Calculated density, mean nearest-neighbour distance and formation energy for crystals of space group P4/mmm

For 14 crystals of space group P4/mmm, density, mean nearest-neighbour distance and formation energy were computed with PW91, using SIESTA, and are collected below.

\begin{tabular}{lrrr}
\hline
crystal & density (g/cm³) & mean nearest-neighbour distance (Å) & formation energy (eV/atom) \\
\hline
Cu2PtW & 14.8 & 2.6626 & 0.3286 \\
NiCu & 9.0 & 2.4861 & 0.0661 \\
SnSb & 6.6 & 3.1040 & 0.0364 \\
CoCu9Pt2 & 11.3 & 2.5736 & -0.0252 \\
CdSnS2 & 5.4 & 2.8305 & -0.6064 \\
TiAl2Rh & 5.6 & 2.7734 & -0.6491 \\
BaPd2As2 & 7.3 & 2.7813 & -0.7860 \\
LaPd2As2 & 8.1 & 2.7376 & -0.8367 \\
SrCaSn2O6 & 5.5 & 2.2245 & -2.1258 \\
Sr2TaBiO6 & 6.9 & 2.2498 & -2.3857 \\
BaTiAl2O6 & 5.2 & 2.0041 & -2.6618 \\
Ba2ZrSnO6 & 6.4 & 2.2742 & -2.9439 \\
Sr2ZrNbO6 & 5.4 & 2.2178 & -3.1781 \\
Sr2ZrTiO6 & 5.1 & 2.1573 & -3.3431 \\
\hline
\end{tabular}

Set side by side, mean nearest-neighbour distance and formation energy mostly move in the same direction, a larger mean nearest-neighbour distance going with a higher formation energy. Compared with NiCu, BaPd2As2 has a larger mean nearest-neighbour distance, 2.7813 Å against 2.4861 Å, and nevertheless a lower formation energy, -0.7860 eV/atom against 0.0661 eV/atom.